The band gaps of crystals of space group I4/m that contain oxygen, as calculated

Here are 6 crystals of space group I4/m that contain oxygen with their band gaps, calculated with r2SCAN using GPAW 26.7.0. The crystal structures were relaxed with PBE before these calculations. Unlike the other columns, the mean atomic mass is simply worked out from the formula.

```
crystal    mean atomic mass (u)  band gap (eV)
ZrHfPb2O6                 78.01          2.590
Sr2ZrHfO6                 54.09          4.355
Sr2TiSnO6                 43.78          3.324
Ca2VBiO6                  43.61          0.773
Li4WO4                    30.62          0.000
Li4NbO4                   20.52          0.000
```

Crystals with a larger band gap mostly have a higher mean atomic mass as well, though not in every case. Against this, Sr2ZrHfO6 has a larger band gap than ZrHfPb2O6 (4.355 eV against 2.590 eV), while its mean atomic mass is lower: 54.09 u against 78.01 u.